**Crystals of the WC type: Fermi velocity and lattice parameter a**

The table lists 9 crystals of the WC type together with their Fermi velocity and lattice parameter a, as calculated with PBE in the unnamed code. We did not calculate the mean atomic mass. It is simply worked out from the formula.

```
crystal,mean Fermi velocity (×10⁵ m/s),a (Å),mean atomic mass (u)
DyEr,0.7,3.6620,164.9
CrN,3.3,2.6777,33.0
HfAl,3.6,3.0621,102.7
GaN,5.0,2.9801,41.9
MoSb,5.1,3.5781,108.9
MoP,6.0,3.2412,63.5
MoN,6.2,2.8717,55.0
WN,7.0,2.8680,98.9
SiC,10.7,2.8655,20.0
```

At the top end of the lattice parameter a column is DyEr (3.6620 Å), and at the bottom end is CrN (2.6777 Å). As a rough rule here, the larger the lattice parameter a, the higher the mean atomic mass. A case that breaks the pattern is GaN next to WN. Its lattice parameter a is larger, 2.9801 Å compared with 2.8680 Å, and still its mean atomic mass is lower, 41.9 u compared with 98.9 u. Splitting the table, we find a mean lattice parameter a of 2.8494 Å for the 4 crystals that contain nitrogen and 3.2818 Å for the others.